**Single layers compared by band gap and mean nearest-neighbour distance**

Using VASP 6.6.1 at the PBEsol level, we computed the band gap and mean nearest-neighbour distance of 20 single layers. The table collects these results.

```
crystal        band gap (eV)  mean nearest-neighbour distance (Å)
TaNbW2S8                 0.0                               2.4131
ReMoSe2S2                0.0                               2.4197
LaNdTe6                  0.0                               3.1378
RhIrAs2I2                0.0                               2.5332
SiSnSe4                  0.0                               2.5179
SrSiCS                   0.0                               2.0610
VSnSe4                   0.0                               2.5134
ZrTiTe2Se2               0.0                               2.6383
Ge4Se3S5                 0.0                               2.4304
HfSn2Te6                 0.0                               2.8937
Zr2VWSe8                 0.0                               2.5535
ZrHf2MoTe4Se4            0.0                               2.6658
Sc4TeSe2S3               0.3                               2.5879
Ge3Sn2Se3S7              0.4                               2.4682
ZrHfSnS6                 1.0                               2.5119
Sc6Te2Se3S4              1.1                               2.5737
SrPbPBr                  1.4                               2.8860
GeSnI2F2                 1.4                               2.6645
SrSnI2F2                 2.2                               2.7626
Ga3InS4                  2.2                               2.3491
```

The band gap does not follow the mean nearest-neighbour distance in any recognisable way in this set. No crystal in the table exceeds LaNdTe6 in mean nearest-neighbour distance (3.1378 Å), and none falls below SrSiCS (2.0610 Å). Although SiSnSe4 and ZrHfSnS6 agree closely in mean nearest-neighbour distance (2.5179 Å and 2.5119 Å), the band gap of SiSnSe4 is 0.0 eV and that of ZrHfSnS6 is 1.0 eV.